The table lists volume per atom, maximum zone-centre phonon frequency without LO shift, elastic constant C13 and minimum optical phonon frequency for 9 crystals that contain iron, calculated with EAM in LAMMPS 22 Jul 2025.

| crystal | volume per atom (Å³) | max. phonon at Γ, no LO shift (cm⁻¹) | C13 (GPa) | min. optical phonon at Γ (cm⁻¹) |
|---|---|---|---|---|
| FeCoNiPd (P4mm) | 12.2 | 276.2 | 158.8 | 152 |
| Fe6CoPt (R-3m) | 11.5 | 291.2 | 125.5 | 116 |
| Fe3Ni4Pt (R-3m) | 11.3 | 301.7 | 99.9 | 97 |
| TaFe8W3 (P3m1) | 12.9 | 443.3 | 174.5 | 89 |
| Fe2Ni9Pt (P-3m1) | 11.1 | 317.1 | 103.5 | 85 |
| FeCo4Ni (P3m1) | 11.2 | 312.2 | 99.3 | 63 |
| Fe2Co5Ni3 (P3m1) | 11.1 | 310.1 | 93.9 | 39 |
| Fe8CoNi3 (P-3m1) | 11.4 | 282.1 | 67.1 | 28 |
| Fe3Pd (P-3m1) | 12.8 | 249.9 | 72.8 | 19 |

As a rule, where the minimum optical phonon frequency is higher, the elastic constant C13 is higher too. Not every pair follows the rule. The minimum optical phonon frequency of Fe6CoPt is higher than that of TaFe8W3, 116 cm⁻¹ against 89 cm⁻¹, yet its elastic constant C13, 125.5 GPa, is lower than that of TaFe8W3, 174.5 GPa. At the top in elastic constant C13 stands TaFe8W3 with 174.5 GPa, at the bottom Fe8CoNi3 with 67.1 GPa.